# Computed ionisation energy, mean nearest-neighbour distance and surface energy for a set of films that contain germanium

Below are 7 films that contain germanium with their ionisation energy, mean nearest-neighbour distance and surface energy. All values were calculated with WC using SIESTA.

```
crystal            crystal structure    film  ionisation energy (eV)  mean nearest-neighbour distance (Å)  surface energy (J/m²)
GeSnO4(100)                     Cmmm  12.9 Å                     7.9                                1.931                    1.2
GeO2(0001)                    P3_121   9.4 Å                     8.1                                1.768                    1.0
Si2GeC(11-20)                   P3m1   6.8 Å                     4.4                                2.009                    0.5
Ge4SnTe4S(11-20)                 R3m   6.3 Å                     4.8                                2.664                    0.5
MgGeSb2(11-20)                  P3m1   8.9 Å                     4.6                                2.666                    0.3
ZnCu2GeSe2S2(010)             Pmn2_1  13.2 Å                     5.1                                2.295                    0.2
GeSnTe2(110)                  P4/mmm   6.1 Å                     4.1                                2.826                    0.2
```

Of all entries, GeO2(0001) has the highest ionisation energy, at 8.1 eV, and GeSnTe2(110) the lowest, at 4.1 eV. Crystals with a larger mean nearest-neighbour distance mostly have a lower ionisation energy. Compare Ge4SnTe4S(11-20) with Si2GeC(11-20): mean nearest-neighbour distance 2.664 Å against 2.009 Å, ionisation energy 4.8 eV against 4.4 eV. The mean nearest-neighbour distance of Ge4SnTe4S(11-20) is larger, yet its ionisation energy is higher.